**Calculated volumes per atom of crystals that contain nitrogen**

The volumes per atom of the 8 crystals that contain nitrogen in the following table are calculated values, obtained with r2SCAN+D3(BJ) as implemented in VASP. The column of mean atomic masses is taken from the formulas and does not come from the calculations.

| crystal | structure | mean atomic mass (u) | volume per atom (Å³) |
|---|---|---|---|
| H11NO4 | P1 | 5.57 | 8.9 |
| PH12C6SN3 | R3m | 8.23 | 8.7 |
| BN | wurtzite | 12.41 | 5.9 |
| Si3N4 | P-43m | 20.04 | 9.8 |
| AlN | P6_3/mmc | 20.49 | 9.6 |
| NdN | rock salt | 79.12 | 16.5 |
| TaN | zinc blende | 97.48 | 13.2 |
| Ta2N | CdI2 type | 125.30 | 13.3 |

There is a general tendency for the mean atomic mass to be higher in crystals whose volume per atom is larger. This is not without exceptions. H11NO4, whose volume per atom of 8.9 Å³ is larger than that of BN (5.9 Å³), has a mean atomic mass of 5.57 u, which is lower than the 12.41 u of BN.